### Surface energy and mean nearest-neighbour distance for films with (100) faces

We calculated the surface energy and mean nearest-neighbour distance for 17 films with (100) faces with MACE-MPA-0 in MACE 0.3.16, and the results are listed below.

```
crystal	crystal structure	film	surface energy (J/m²)	mean nearest-neighbour distance (Å)
Lu2Al2SiGe(100)	Imm2	7.9 Å	0.92	2.60
Al3Cu2AgO6(100)	C2/m	19.4 Å	2.28	1.89
SiGeO4(100)	Pmn2_1	5.6 Å	0.67	1.73
LaZnNiSi(100)	Cmmm	10.4 Å	1.13	2.56
Zn2CdO3(100)	C2	10.2 Å	0.79	2.00
YNi2B2C(100)	I4/mmm	3.5 Å	1.93	1.82
HfTi2(100)	C2/m	10.6 Å	1.95	2.82
ZnAlNO(100)	Pca2_1	11.0 Å	1.49	1.85
GaInP2(100)	Pmn2_1	10.0 Å	0.61	2.41
HfNbO4(100)	P-42_1m	4.8 Å	0.85	1.92
BaSrZrTiO6(100)	I-4	11.4 Å	0.90	2.08
MgAgSb(100)	P4/nmm	8.9 Å	0.43	2.84
ThAgPO(100)	P4/nmm	5.9 Å	1.34	2.38
ZrHfSi4(100)	Pmma	3.7 Å	1.60	2.51
NaAlSi(100)	P4/nmm	8.1 Å	0.67	2.70
IrO2(100)	P4_2/mnm	4.5 Å	1.62	1.97
ZrO2(100)	Pca2_1	10.6 Å	1.03	2.04
```

The surface energy does not follow the mean nearest-neighbour distance in any clear way for these crystals. The surface energy runs from 0.43 J/m² for MgAgSb(100) up to 2.28 J/m² for Al3Cu2AgO6(100).